These are calculated values, not measured ones: volume per atom and density for 17 crystals of three elements, computed with PET-MAD-S 1.6 using UPET. The calculations do not produce the mean atomic mass. It is taken from the formula.

```
crystal   structure  volume per atom (Å³)  mean atomic mass (u)  density (g/cm³)
In2CdTe4        I-4                 36.19                   122              5.6
InAlSb2       F-43m                 32.14                    96              5.0
CdPbTe2      P4/mmm                 31.77                   144              7.5
Cd2TeSe      P4/nmm                 25.77                   108              7.0
LaInAu        P-62m                 25.42                   150              9.8
Cd2PbSe3      P-3m1                 24.97                   111              7.4
CdPbS2       Pmn2_1                 24.63                    96              6.5
Zn3SbP         Pmm2                 20.96                    70              5.5
CuAg5Sn2       Pmm2                 18.09                   105              9.6
ZrPdSi2      Pmc2_1                 16.40                    63              6.4
Pt3IrMo4       Pmm2                 15.02                   145             16.0
TaAl2Ni       I-4m2                 14.44                    73              8.4
NbAlC        P4/nmm                 12.79                    44              5.7
Al4Ni3Pt     P4/mmm                 12.44                    60              8.0
ZrNbN2         Imma                 11.49                    53              7.7
GaInO3          R32                 11.15                    47              6.9
Sc6GaN7        Immm                 11.03                    31              4.7
```

There is a tendency for the mean atomic mass to be higher where the volume per atom is larger. An exception to this is InAlSb2 compared with Pt3IrMo4. Its volume per atom is larger (32.14 Å³ against 15.02 Å³), and still its mean atomic mass (96 u) is lower than that of Pt3IrMo4 (145 u). A close match in volume per atom does not mean a close mean atomic mass. InAlSb2 and CdPbTe2 have 32.14 Å³ and 31.77 Å³, but 96 u and 144 u.